Here we turn to 6 crystals of space group Pmmm that contain platinum. Their degree of spin polarisation near the Fermi level, Fermi velocity and net spin moment per atom, as calculated with PBEsol in SIESTA 5.4.2, are listed in the table that follows. The starting point for these calculations was a set of structures already relaxed with PBE.

```
crystal	degree of spin polarisation (%)	mean Fermi velocity (×10⁵ m/s)	net moment per atom (μB)
Co2PdPt	72.62	2.746	1.1
MnFePdPt	60.99	3.133	1.9
CoNiPt2	58.11	3.058	0.8
MnFeCoPt	50.28	3.471	2.2
FeNiPt2	49.15	3.015	1.1
NiPdPt2	39.59	2.604	0.4
```

The table suggests that the Fermi velocity generally follows the net spin moment per atom: crystals whose net spin moment per atom is larger mostly have a Fermi velocity that is higher too. Looking closely, Co2PdPt and CoNiPt2 do not fit the pattern. The net spin moment per atom is 1.1 μB for Co2PdPt and 0.8 μB for CoNiPt2, while the Fermi velocity is 2.746 ×10⁵ m/s for Co2PdPt and 3.058 ×10⁵ m/s for CoNiPt2, so the Fermi velocity of Co2PdPt is lower. The Fermi velocity ranges from 2.604 ×10⁵ m/s for NiPdPt2 up to 3.471 ×10⁵ m/s for MnFeCoPt.